### Effective electron mass and minimum direct gap for a set of crystals that contain tellurium

The table below lists the effective electron mass and minimum direct gap of 10 crystals that contain tellurium, as calculated with SCAN in VASP. The calculations start from structures that had already been relaxed at the PBE level. While the other quantities are calculated, the mean atomic mass is fixed by the chemical formula.

```
crystal     structure  mean atomic mass (u)  electron mass (mₑ)  minimum direct gap (eV)
Pb5Te4S        I4/mmm                 157.8                0.21                     0.62
TeSe2        P4_32_12                  95.2                0.24                     1.07
MoTe2O9          Cmmm                  41.3                0.35                     1.45
Cd5Pb3Te8          Cm                 137.8                0.23                     1.34
RbSrLaTeO6      F-43m                  53.6                0.54                     3.53
Bi2Te3           Pnma                 160.2                0.19                     0.68
MgZnTe2         P-4m2                  86.2                0.15                     1.86
Mg2Hg3Te4S         Cm                 119.3                0.05                     0.30
Ge4SnTe4S         R3m                  95.2                0.26                     0.71
Pb5Te4S           R3m                 157.8                0.41                     0.96
```

Of all entries, the minimum direct gap is largest for RbSrLaTeO6 and smallest for Mg2Hg3Te4S, the values being 3.53 eV and 0.30 eV respectively. Taken as a whole, the data suggest that a higher mean atomic mass is usually accompanied by a smaller minimum direct gap.

One departure from this pattern concerns Cd5Pb3Te8 and Ge4SnTe4S. The mean atomic mass of Cd5Pb3Te8 is higher (137.8 u against 95.2 u), while its minimum direct gap is larger (1.34 eV against 0.71 eV). Separating the 4 crystals that contain sulfur from the others gives mean minimum direct gap values of 0.65 eV and 1.66 eV respectively.